**The Young's modulus, density and mean nearest-neighbour distance of crystals that contain bismuth, calculated**

This table holds Young's modulus, density and mean nearest-neighbour distance of 8 crystals that contain bismuth, all worked out by calculation in UPET with PET-OMat-S.

\begin{tabular}{lrrrr}
\hline
crystal & structure & Young's modulus (GPa) & density (g/cm³) & mean nearest-neighbour distance (Å) \\
\hline
SiBi7 & Pm-3m & 38 & 9.29 & 3.2180 \\
Ag4AuBi & C2 & 47 & 11.60 & 2.9571 \\
In7Au4Bi & Amm2 & 38 & 9.71 & 2.8846 \\
CaFeCoBi2 & I-4m2 & 46 & 8.27 & 2.8267 \\
Cu3Ag3Bi2 & Pmm2 & 59 & 10.17 & 2.7389 \\
Pt4BiSb7 & R3 & 125 & 10.72 & 2.7152 \\
GaIn4Bi2P3 & Imm2 & 48 & 5.71 & 2.6593 \\
BiSbO4 & Cmmm & 161 & 7.41 & 2.0742 \\
\hline
\end{tabular}

The mean nearest-neighbour distance hardly differs between Cu3Ag3Bi2 and Pt4BiSb7, 2.7389 Å and 2.7152 Å. Their Young's modulus does: 59 GPa and 125 GPa. On the whole, the Young's modulus is lower where the mean nearest-neighbour distance is larger. Not every pair follows the tendency. Ag4AuBi has a larger mean nearest-neighbour distance than In7Au4Bi (2.9571 Å and 2.8846 Å), but its Young's modulus is higher (47 GPa and 38 GPa).